Crystals of space group Pmc2_1 and their maximum zone-centre phonon frequency without LO shift, minimum optical phonon frequency and volume per atom

This table presents the maximum zone-centre phonon frequency without LO shift, minimum optical phonon frequency and volume per atom of 7 crystals of space group Pmc2_1. The values were computed with MACE-MPA-0 using MACE.

```
crystal    max. phonon at Γ, no LO shift (cm⁻¹)  min. optical phonon at Γ (cm⁻¹)  volume per atom (Å³)
TaNbAg2S6                                 423.1                             17.4                  23.9
TiVO4                                     877.8                             18.3                  17.0
Li2TaNbS6                                 421.4                             36.5                  20.6
TiPdSi2                                   344.1                             47.8                  14.6
PdIrSi2                                   373.7                             67.2                  14.7
NiPdSiGe                                  330.7                            104.4                  14.2
AlBAsN                                    694.9                            105.2                  13.1
```

The volume per atom ranges from 13.1 Å³ for AlBAsN to 23.9 Å³ for TaNbAg2S6. A higher minimum optical phonon frequency is usually accompanied by a smaller volume per atom in this table. Not every pair follows the trend. Li2TaNbS6, whose minimum optical phonon frequency is higher than that of TiVO4 (36.5 cm⁻¹ versus 18.3 cm⁻¹), has a volume per atom of 20.6 Å³, which is larger than the 17.0 Å³ found for TiVO4.